The following table contains calculated values of formation energy and volume per atom for 11 crystals that contain antimony. The calculations were carried out in VASP 6.6.1 with PBEsol.

| crystal | formation energy (eV/atom) | volume per atom (Å³) |
|---|---|---|
| CuSbTe2O8 (Pm) | −0.83 | 16.2 |
| Al3B2Sb3As2 (R3m) | 0.19 | 22.4 |
| Al6Sb2As3P (Cm) | −0.32 | 24.4 |
| Al2Ga2SbAsP2 (C2) | −0.34 | 22.8 |
| AlGa5Sb6 (P31m) | −0.11 | 28.7 |
| Ni6Ag2BiSb (Pmm2) | 0.21 | 15.1 |
| Al2SbAs (P-6m2) | −0.10 | 20.5 |
| Hg2BiSbAs2 (Pm) | 0.08 | 26.8 |
| NaSbTeSe (P2/m) | −0.51 | 28.3 |
| Li3SbO4 (Pmn2_1) | −1.87 | 11.4 |
| AlIn5Sb6 (Cm) | −0.08 | 33.7 |

For Ni6Ag2BiSb, the formation energy is highest in the table, at 0.21 eV/atom. For Li3SbO4, it is lowest, at −1.87 eV/atom. From these values, no clear connection between formation energy and volume per atom can be drawn.